## Calculated elastic constant C13, elastic constant C11, estimated Vickers hardness and density of crystals of space group I-4m2 that contain arsenic

This table holds the elastic constant C13, elastic constant C11, estimated Vickers hardness and density that I calculated for 8 crystals of space group I-4m2 that contain arsenic. The calculations were done with PBEsol in GPAW.

| crystal | C13 (GPa) | C11 (GPa) | estimated Vickers hardness (GPa) | density (g/cm³) |
|---|---|---|---|---|
| In3SbAs2 | 41.02 | 89 | 3.66 | 5.669 |
| In3As2P | 47.66 | 104 | 4.28 | 5.362 |
| AlIn2AsN2 | 98.38 | 167 | 4.38 | 5.940 |
| AlIn2As3 | 48.24 | 110 | 4.61 | 5.082 |
| Al2InAs3 | 51.20 | 120 | 5.21 | 4.440 |
| Al3SbAs2 | 49.28 | 119 | 5.28 | 3.918 |
| Al2GaAs3 | 53.56 | 133 | 6.05 | 4.195 |
| AlB2AsP2 | 74.61 | 254 | 13.28 | 3.421 |

Of all the crystals, AlIn2AsN2 has the highest density, at 5.940 g/cm³, and AlB2AsP2 has the lowest, at 3.421 g/cm³. Crystals with a higher density mostly have a lower estimated Vickers hardness. AlIn2AsN2 and In3SbAs2 are an exception. AlIn2AsN2 has the higher density (5.940 g/cm³ against 5.669 g/cm³). Yet its estimated Vickers hardness is higher, at 4.38 GPa against 3.66 GPa. Among the entries, 5 crystals contain indium. Their mean density comes to 5.299 g/cm³, while the remaining crystals give 3.845 g/cm³.